Maximum atomic spin moment and density of states near the Fermi level for a set of crystals that contain lead

We computed the maximum atomic spin moment and density of states near the Fermi level of 6 crystals that contain lead with MS2 in VASP. The values are listed below. Before these calculations, the structures were relaxed with a different method, PBE. The column with the mean atomic mass contains no calculated values. These follow from the formula of each crystal. These calculations say nothing about whether each crystal can be made. Some of them exist only on paper so far.

```
crystal    structure  max. spin moment of an atom (μB)  DOS within 0.2 eV of the Fermi level (states/eV per atom)  mean atomic mass (u)
TiNbPb2O6     P4/mmm                              0.39                                                      0.248                 65.12
ZnRePb2O6      Fm-3m                              0.59                                                      0.379                 76.20
ZrRuPb2O6       C2/m                              1.39                                                      0.271                 70.27
Mn6GePb       P4/mmm                              2.90                                                      0.614                 76.18
Mn2Pb2AsP       P4mm                              3.41                                                      0.525                105.03
Mn2PbSb        P-6m2                              3.53                                                      0.423                109.71
```

In most cases, a higher mean atomic mass goes together with a larger maximum atomic spin moment. A comparison of ZnRePb2O6 with ZrRuPb2O6 runs against this tendency: ZnRePb2O6 has a higher mean atomic mass (76.20 u against 70.27 u), and yet its maximum atomic spin moment, 0.59 μB, is smaller than the 1.39 μB of ZrRuPb2O6. ZnRePb2O6 and Mn6GePb have nearly the same mean atomic mass (76.20 u and 76.18 u), but their maximum atomic spin moment differs clearly: 0.59 μB for ZnRePb2O6 and 2.90 μB for Mn6GePb. Of all entries, Mn2PbSb shows the largest maximum atomic spin moment, at 3.53 μB, while TiNbPb2O6 shows the smallest maximum atomic spin moment, at 0.39 μB. The 3 crystals that contain oxygen have a mean maximum atomic spin moment of 0.79 μB, compared with 3.28 μB for the remaining crystals.